## Computed electron affinity, ionisation energy and minimum direct gap across films with (11-20) faces

For each of 7 films with (11-20) faces, the table gives the electron affinity, ionisation energy and minimum direct gap as calculated with HSEsol in VASP 6.6.1. Before the calculations, the structures were relaxed using LDA.

| crystal | crystal structure | film | electron affinity (eV) | ionisation energy (eV) | minimum direct gap (eV) |
|---|---|---|---|---|---|
| NaYF4(11-20) | R-3m | 5.7 Å | 1.3 | 9.26 | 8.0 |
| CdHgSeS(11-20) | R3m | 4.2 Å | 3.7 | 6.13 | 2.5 |
| BP(11-20) | wurtzite | 9.5 Å | 4.1 | 5.93 | 2.4 |
| Cd2TeSe(11-20) | P3m1 | 11.0 Å | 3.9 | 5.99 | 2.1 |
| Al2InSb3(11-20) | P3m1 | 4.4 Å | 3.6 | 5.50 | 2.1 |
| AlIn2Sb3(11-20) | P3m1 | 9.0 Å | 3.9 | 5.13 | 1.7 |
| Hg2TeSe(11-20) | P3m1 | 8.8 Å | 4.2 | 5.69 | 1.4 |

Where the minimum direct gap is larger, the ionisation energy is mostly higher too. For BP(11-20) and Cd2TeSe(11-20) the order is different: BP(11-20) has the larger minimum direct gap (2.4 eV versus 2.1 eV), while its ionisation energy (5.93 eV) is lower than that of Cd2TeSe(11-20) (5.99 eV). Of all the entries, NaYF4(11-20) has the largest minimum direct gap, at 8.0 eV. The smallest minimum direct gap, 1.4 eV, is found for Hg2TeSe(11-20).